The table lists density, formation energy and lattice parameter c for 7 crystals of space group P-62m that contain gallium. I calculated every value with PBE, running Quantum ESPRESSO 7.5.

| crystal | density (g/cm³) | formation energy (eV/atom) | c (Å) |
|---|---|---|---|
| HfGaRh | 11.51 | −0.81 | 3.277 |
| Zr6Ga2Pt | 7.83 | −0.56 | 3.432 |
| Zr6Ga2Ag | 6.95 | −0.27 | 3.443 |
| Zr6Ga2Co | 6.90 | −0.41 | 3.365 |
| Ga6Si2B | 5.42 | 0.33 | 3.534 |
| LaMgGa | 5.01 | −0.49 | 4.635 |
| Sc5GaN6 | 3.98 | −1.53 | 4.508 |

- Broadly speaking, a crystal with a larger lattice parameter c has a lower density, but the pattern is not strict.
- Compare Zr6Ga2Pt with Zr6Ga2Co. The lattice parameter c of Zr6Ga2Pt is larger (3.432 Å against 3.365 Å), and still its density of 7.83 g/cm³ is higher than that of Zr6Ga2Co, which is 6.90 g/cm³.
- The 3 crystals that contain zirconium have a mean lattice parameter c of 3.413 Å, and the others one of 3.989 Å.